For 6 crystals that contain arsenic, the table reports band gaps as obtained from calculations with revTPSS. These calculations were carried out in VASP. All calculations start from structures that had been relaxed with HSE06. The mean atomic mass is included for reference. It is obtained from the formula rather than computed.

\begin{tabular}{lrr}
\hline
crystal & mean atomic mass (u) & band gap (eV) \\
\hline
Al2B4Sb2AsP3 (Cm) & 42.38 & 0.41 \\
AlB2SbAsP (Cm) & 46.04 & 0.30 \\
Ga3Sb2As5 (Imm2) & 82.73 & 0.60 \\
Al2Ga3As5 (Imm2) & 63.77 & 1.21 \\
AlB2SbAs2 (P3m1) & 53.37 & 0.36 \\
Al2B4Sb2As3P (Cm) & 49.71 & 0.46 \\
\hline
\end{tabular}

- The band gap ranges from 0.30 eV for AlB2SbAsP to 1.21 eV for Al2Ga3As5.
- The data show a tendency for the band gap and the mean atomic mass to move together. A crystal with a larger band gap mostly has a higher mean atomic mass.
- One exception concerns Al2B4Sb2AsP3 and AlB2SbAsP. Of the two, Al2B4Sb2AsP3 has the larger band gap, at 0.41 eV compared with 0.30 eV. Its mean atomic mass of 42.38 u is nevertheless lower than the 46.04 u found for AlB2SbAsP.
- The 3 crystals that contain phosphorus have a mean band gap of 0.39 eV. The remaining crystals average 0.72 eV.